For 8 point defects in crystals that contain zinc, the table gives the maximum shift of a host atom, outward shift of the neighbours and defect formation energy as calculated with PBEsol in Quantum ESPRESSO.

```
crystal     crystal structure                                                                  defect  max. shift of a host atom (Å)  mean outward shift of neighbours (Å)  defect formation energy (eV)
MgZnO2                   R-3m  Mg vacancy, +2.4% biaxial strain in the (0001) plane, cell of 27 atoms                           0.20                                 0.193                           7.2
MgZn3O4                    Pm                               O vacancy (site 4 of 4), cell of 31 atoms                           0.26                                -0.147                           4.2
Mg3ZnO4                 Pm-3m                                            Zn vacancy, cell of 31 atoms                           0.14                                 0.143                           3.9
ZnS                    P6_3mc                               S vacancy (site 1 of 4), cell of 47 atoms                           0.55                                -0.281                           3.6
Mg2ZnCdO4              P4/mmm                                     Cd-on-Mg antisite, cell of 32 atoms                           0.13                                 0.120                           3.3
ZnAu                NiAs type                                     Au-on-Zn antisite, cell of 32 atoms                           0.12                                 0.106                           0.4
Zn6TeSe3S2               P3m1                        Se-on-S antisite (site 2 of 2), cell of 36 atoms                           0.09                                 0.089                           0.2
MgZn4CdO6                  Cm                       Mg-on-Zn antisite (site 3 of 4), cell of 24 atoms                           0.01                                -0.004                          -2.4
```

The maximum shift of a host atom and the defect formation energy mostly rise together: crystals with a larger maximum shift of a host atom usually show a higher defect formation energy. The S vacancy in ZnS and the Mg vacancy in MgZnO2 depart from this pattern. The maximum shift of a host atom is larger for the S vacancy in ZnS (0.55 Å) than for the Mg vacancy in MgZnO2 (0.20 Å), yet the defect formation energy of the S vacancy in ZnS, at 3.6 eV, is lower than the 7.2 eV found for the Mg vacancy in MgZnO2. Of the crystals in the table, the Mg vacancy in MgZnO2 has the highest defect formation energy, 7.2 eV, and the Mg-on-Zn antisite in MgZn4CdO6 the lowest defect formation energy, -2.4 eV.